## Crystals of four elements: band gaps

Calculated values of band gaps are tabulated for 11 crystals of four elements. The method is HSE06@PBE and the program GPAW 26.7.0. The crystal structures had previously been relaxed with PBEsol. The mean atomic mass is fixed by the formula and is not an output of the calculations.

```
crystal	structure	band gap (eV)	mean atomic mass (u)
SiGeC2O8	P1	6.804	21
BaMgC2O6	R-3m	6.153	28
Al2Ga2GeO8	Cm	4.861	30
NaLiNb2O6	R32	4.268	31
Rb2NaRhF6	Fm-3m	4.374	41
Sr2CdTeO6	C2/m	3.362	51
Lu2AlGaO6	R3	6.406	54
Ba2CdWO6	Fm-3m	4.832	67
BaHfAg2O4	C2/m	3.263	74
Cs2Ge2I3Cl3	P-4m2	0.808	90
Zn3Sn2Te4Se	Cm	0.493	102
```

On the whole, the band gap is smaller where the mean atomic mass is higher. Lu2AlGaO6 and NaLiNb2O6 go against this: Lu2AlGaO6 has the higher mean atomic mass (54 u against 31 u), yet its band gap is larger (6.406 eV against 4.268 eV). SiGeC2O8 has the largest band gap in the table (6.804 eV) and Zn3Sn2Te4Se the smallest (0.493 eV).